# Table of minimum direct gap and density for crystals of space group C2

Values of minimum direct gap and density for 18 crystals of space group C2 follow. They were calculated with PBE in GPAW 26.7.0. As is usual for PBE, volumes are slightly overestimated and densities slightly underestimated. The calculations leave open whether every crystal here can be made. Some exist only on paper.

| crystal | minimum direct gap (eV) | density (g/cm³) |
|---|---|---|
| Si11C | 0.39 | 2.41 |
| Al3As2PO12 | 4.21 | 2.93 |
| K4Na4SiGe3As8 | 0.78 | 3.15 |
| Si2SnO6 | 3.45 | 3.36 |
| ZrSnSe2S2 | 1.04 | 3.60 |
| Ge2CO6 | 3.45 | 4.01 |
| Al3Ga2InSb6 | 0.38 | 4.77 |
| Si3Ge2SnN8 | 2.22 | 4.82 |
| In2CdTe2Se2 | 0.72 | 5.33 |
| Ge3Sn3N8 | 0.51 | 6.08 |
| BiSbTe3 | 0.49 | 6.65 |
| RbTlBi2O4 | 2.21 | 6.80 |
| Zr3Hf3Ti2O16 | 3.45 | 7.16 |
| CdHg2Te3 | 0.80 | 7.44 |
| ZnHg2Te3 | 0.87 | 7.48 |
| Zr3Hf3Ge2O16 | 4.26 | 7.52 |
| Hf3Ge3N8 | 1.73 | 8.00 |
| TaNbN2 | 0.56 | 11.49 |

Here the density says little about the minimum direct gap.